The table holds calculated maximum zone-centre phonon frequency without LO shift and shear modulus. It covers 10 crystals of space group Immm. The calculations used PET-OMat-S in UPET.

```
crystal,"max. phonon at Γ, no LO shift (cm⁻¹)",shear modulus (GPa)
Fe2WB4,811.76,168
Ta2VC3,688.05,175
Sc3In2N5,582.22,114
KNa2Cl3,197.46,11
Ta4WC5,638.18,172
Zr4NbN5,505.45,119
CoNi2Sn6,182.53,29
Ti2NbN3,548.82,139
Ni2Cu3,257.21,69
Ti2CrN3,578.77,132
```

Of all entries, Ta2VC3 has the highest shear modulus: 175 GPa. At the other end is KNa2Cl3, with 11 GPa. The shear modulus and the maximum zone-centre phonon frequency without LO shift tend to rise together. A higher shear modulus usually comes with a higher maximum zone-centre phonon frequency without LO shift. An exception: Ti2NbN3 has a higher shear modulus than Sc3In2N5 (139 GPa against 114 GPa). Its maximum zone-centre phonon frequency without LO shift is lower all the same (548.82 cm⁻¹ against 582.22 cm⁻¹).